Table contents: shear modulus, formation energy and elastic constant C33 of 14 crystals that contain zirconium, from MACE-MPA-0 calculations performed with MACE 0.3.16.

```
crystal              shear modulus (GPa)  formation energy (eV/atom)  C33 (GPa)
ZrZn4As2P2 (P4/mmm)                27.83                     −0.2803     141.36
Zr4AlN3 (P6_3/mmc)                 95.76                     −1.3904     258.60
ZrHfPb2O6 (P4/mmm)                 79.91                     −2.6211     307.32
MgZrN2 (P3m1)                      65.50                     −1.3053     284.31
Zr2NbSiC4 (P3m1)                   33.32                     −0.0157     219.01
ZrHfV2N4 (P4/mmm)                 102.47                     −1.3479     405.88
ZrCrN2 (P-3m1)                     98.23                     −0.7823     495.69
ZrNbC2 (P-3m1)                    101.39                     −0.2569     495.00
Ba3ZrNb2O9 (P-3m1)                 72.21                     −3.0510     231.80
ZrInNi2 (P6_3/mmc)                 58.50                     −0.4151     236.62
Zr3CN (R32)                        94.53                     −1.1072     330.02
Zr2TiN3 (P-3m1)                   130.45                     −1.7144     413.32
Zr5Al2C3 (R-3m)                    98.99                     −0.7352     294.85
ZrNiPtSi2 (I-4m2)                  74.56                     −0.8714     355.97
```

- The elastic constant C33 ranges from 141.36 GPa for ZrZn4As2P2 to 495.69 GPa for ZrCrN2.
- The data show a general trend of shear modulus rising with elastic constant C33.
- For ZrCrN2 and ZrHfV2N4 the trend does not hold: ZrCrN2 has the higher elastic constant C33 (495.69 GPa, 405.88 GPa for ZrHfV2N4), and its shear modulus of 98.23 GPa is lower than the 102.47 GPa of ZrHfV2N4.

It is not established by these calculations that all listed crystals can be synthesised, and some of them exist only as models.